Using ABINIT at the PW91 level, the minimum direct gaps were computed for 10 crystals that contain niobium, and the table below reports them. These calculations start from structures relaxed in a preceding step with PBEsol. While the other values are calculated, the mean atomic mass is simply obtained from the chemical formula.

| crystal | structure | mean atomic mass (u) | minimum direct gap (eV) |
|---|---|---|---|
| LiNbO3 | R3c | 30 | 3.5 |
| KNbO3 | R3m | 36 | 3.3 |
| K2NbBiO6 | Fm-3m | 48 | 0.5 |
| LiNbO3 | R-3 | 30 | 4.0 |
| LiNbO3 | C2/m | 30 | 3.7 |
| Li7NbO6 | R3 | 17 | 4.1 |
| K2TaNbO6 | Fm-3m | 45 | 1.9 |
| LiNbO3 | R-3c | 30 | 2.7 |
| K2NbSbO6 | Fm-3m | 39 | 2.4 |
| NaNbO3 | R3m | 33 | 3.5 |

The largest minimum direct gap in this set belongs to Li7NbO6 (4.1 eV), and the smallest minimum direct gap belongs to K2NbBiO6 (0.5 eV). For most pairs of crystals in the table, the one whose minimum direct gap is larger has the lower mean atomic mass. The comparison between NaNbO3 and LiNbO3 (R-3c) departs from this pattern, since NaNbO3 has the larger minimum direct gap, 3.5 eV against 2.7 eV, while its mean atomic mass is higher, 33 u against 30 u. For the 4 entries that contain potassium, the minimum direct gap averages 2.0 eV, compared with 3.6 eV for all other entries.